The table lists the degree of spin polarisation near the Fermi level and Fermi velocity of 13 crystals of two elements, calculated with LDA in Quantum ESPRESSO 7.5. Before these calculations, all structures had been relaxed with PBEsol.

| crystal | degree of spin polarisation (%) | mean Fermi velocity (×10⁵ m/s) |
|---|---|---|
| FeB (Cmcm) | 57.5 | 2.4 |
| MnCo (CsCl type) | 81.4 | 2.7 |
| Co3Ir (P4/mmm) | 18.0 | 2.9 |
| CoOs (CsCl type) | 59.8 | 3.0 |
| CoCu3 (C2/m) | 57.0 | 3.0 |
| Co2Ir (CdI2 type) | 21.1 | 3.2 |
| CoPd (P4/mmm) | 75.6 | 3.3 |
| Co2Ni (CdI2 type) | 66.8 | 3.4 |
| CoNi (R-3m) | 71.2 | 3.5 |
| CoRh (R-3m) | 14.0 | 3.6 |
| CoPd (R-3m) | 73.5 | 3.6 |
| FePt (WC type) | 46.1 | 4.1 |
| FePd (P4/mmm) | 57.1 | 4.8 |

The Fermi velocity does not follow the degree of spin polarisation near the Fermi level in any clear way here. MnCo has the highest degree of spin polarisation near the Fermi level in the table, 81.4 %, and CoRh the lowest, 14.0 %.